## Calculated minimum direct gaps of crystals of space group Pnma

The table below gives the calculated minimum direct gaps of 8 crystals of space group Pnma, obtained with PBEsol+D3 in GPAW. Relaxation of the structures had been done with HSE06+D3 ahead of these runs. Note on the columns: the mean atomic mass is taken from the formula, not calculated.

| crystal | minimum direct gap (eV) | mean atomic mass (u) |
|---|---|---|
| HgSe | 1.4 | 139.8 |
| Te2C | 1.4 | 89.1 |
| HgO | 1.6 | 108.3 |
| HgS | 2.0 | 116.3 |
| Se2C | 2.7 | 56.7 |
| TeH4CN2 | 2.8 | 21.5 |
| CS2 | 3.4 | 25.4 |
| CO2 | 7.7 | 14.7 |

Down the group the minimum direct gap goes up and down: HgO 1.6 eV, HgS 2.0 eV, HgSe 1.4 eV. The mean atomic mass generally runs against the minimum direct gap: where one is larger, the other is usually lower.

The tendency does not hold for HgS against Te2C: the minimum direct gap is larger for HgS (2.0 eV against 1.4 eV), whereas its mean atomic mass is higher (116.3 u against 89.1 u). The mean minimum direct gap is 3.6 eV for the 5 crystals that contain carbon and 1.7 eV for the others.